Results for crystals that contain tellurium: Poisson's ratio and elastic constant C44

Calculations with PBEsol, carried out in VASP 6.6.1, gave the Poisson's ratio and elastic constant C44 of 8 crystals that contain tellurium shown in the table. The mean atomic mass in the table was obtained from the chemical formula and was not a result of the calculations.

```
crystal,mean atomic mass (u),Poisson's ratio,C44 (GPa)
HgZnTe2 (P3m1),130,0.3289,15
NaIn3Sb2Te2 (P-4m2),108,0.3707,5
ScAuTe2 (R-3m),124,0.3966,3
HgCdTe2 (P6_3mc),142,0.3527,12
PtTe (P4_2/mmc),161,0.4234,10
Zn2AlAgTe4 (I-42m),97,0.3190,28
Rb2TeBr6 (Fm-3m),86,0.2833,8
Cu3SbTe4 (P-43m),103,0.3192,23
```

When the crystals were compared pairwise, the one with the higher Poisson's ratio usually also had the higher mean atomic mass. An exception was NaIn3Sb2Te2, whose Poisson's ratio of 0.3707 exceeded the 0.3289 of HgZnTe2, while its mean atomic mass of 108 u was lower than the 130 u of HgZnTe2. The Poisson's ratio was highest for PtTe (0.4234) and lowest for Rb2TeBr6 (0.2833).